Shown below are 11 point defects in crystals that contain fluorine with their gap between filled and empty levels and substitution energy. All values were calculated with r2SCAN using the unnamed code.

```
crystal   crystal structure                                                               defect  gap between filled and empty levels (eV)  substitution energy (eV)
KNaMg2F6             P4/mmm                                           Cs-doped, cell of 40 atoms                                      7.60                     0.760
KCaCO3F               P-6m2                                           Na-doped, cell of 28 atoms                                      5.00                     0.445
Ca3PbF8              P4/mmm                                           Au-doped, cell of 48 atoms                                      0.00                     5.782
KZnF3      cubic perovskite                                           Cu-doped, cell of 40 atoms                                      0.00                     2.677
MgF2                 rutile                                            H-doped, cell of 24 atoms                                      6.91                     5.442
LaLuF6                 P2/m                                           Hf-doped, cell of 32 atoms                                      0.50                     3.595
CaClF              P6_3/mmc                                           Sc-doped, cell of 24 atoms                                      0.86                     2.133
ZrSeF2               P4/mmm                                           Nb-doped, cell of 32 atoms                                      0.35                     3.101
CaF2               fluorite                                           Cl-doped, cell of 48 atoms                                      7.10                     3.485
Cs3RbF4               Pm-3m                                           Ba-doped, cell of 32 atoms                                      0.00                     0.408
Cs2RbF3                Fmmm  Se-doped, −1.2% biaxial strain in the (110) plane, cell of 30 atoms                                      0.94                     4.975
```

There is no obvious connection here between the gap between filled and empty levels and the substitution energy. All defects considered are neutral. Their energies refer to atoms exchanged with the pure elements.